## How films that contain cobalt differ in density of states near the Fermi level, work function and maximum atomic spin moment

The table below lists the density of states near the Fermi level, work function and maximum atomic spin moment of 7 films that contain cobalt, all calculated with PW91 in GPAW 26.7.0. The atoms sit where a prior relaxation with PBEsol placed them.

\begin{tabular}{lrrrrr}
\hline
crystal & crystal structure & film & DOS within 0.2 eV of the Fermi level (states/eV per atom) & work function (eV) & max. spin moment of an atom (μB) \\
\hline
FeCo(010) & Cmmm & 4.0 Å & 0.9 & 3.59 & 2.720 \\
Co2CuAg(010) & Cm & 7.7 Å & 1.0 & 4.29 & 1.792 \\
CoCu(11-20) & WC type & 7.4 Å & 1.1 & 4.46 & 1.779 \\
FeCoB(110) & Fmmm & 7.1 Å & 0.7 & 4.51 & 2.631 \\
FeCoB2(010) & Pmc2\_1 & 3.9 Å & 0.9 & 4.54 & 2.255 \\
Al2CoCu(110) & P4/mmm & 6.0 Å & 0.6 & 4.66 & 0.228 \\
CoIrRu(0001) & – & 13 Å, Co at the surface & 1.3 & 4.86 & 1.771 \\
\hline
\end{tabular}

By and large, the larger the maximum atomic spin moment, the smaller the work function. The tendency has exceptions, among them FeCoB(110) and Co2CuAg(010). Although the maximum atomic spin moment of FeCoB(110) is larger, at 2.631 μB against 1.792 μB, its work function is larger: 4.51 eV against 4.29 eV. Looking at work function alone, CoIrRu(0001) leads with 4.86 eV, and FeCo(010) trails with 3.59 eV.